Calculated density of states near the Fermi level and work function for 13 films that contain nickel follow. Method: WC, program: Quantum ESPRESSO. Structures were relaxed beforehand with PBEsol.

```
crystal         crystal structure    film  DOS within 0.2 eV of the Fermi level (states/eV per atom)  work function (eV)
NiPtSiGe(110)                Pmm2   9.5 Å                                                      0.234               4.873
NiSi2(111)               fluorite  18.7 Å                                                      0.311               4.564
In3Ni2(0001)                P-3m1  21.1 Å                                                      0.331               4.239
NiGe(100)                    Pnma  10.6 Å                                                      0.448               4.686
MnNi2Sb(110)              Heusler   8.4 Å                                                      0.653               4.466
HfCoNiSi2(100)              I-4m2   7.4 Å                                                      0.750               4.510
HfNi2Si2(100)              I4/mmm   7.4 Å                                                      0.819               4.742
BaNi2AsP(100)                I4mm   7.9 Å                                                      0.838               3.670
BaNi2As2(100)              I4/mmm   8.2 Å                                                      0.851               3.686
Y2AlNi2(100)                 Immm   8.3 Å                                                      0.878               3.603
Hf2NiCu(010)                 Amm2   9.7 Å                                                      0.961               3.774
Fe3Ni(111)             Cu3Au type   8.0 Å                                                      1.149               5.043
NiPt(110)                  P4/mmm   9.5 Å                                                      1.537               5.433
```

Of all entries, NiPt(110) shows the largest work function (5.433 eV) and Y2AlNi2(100) the smallest (3.603 eV). The table gives no clear connection between work function and density of states near the Fermi level.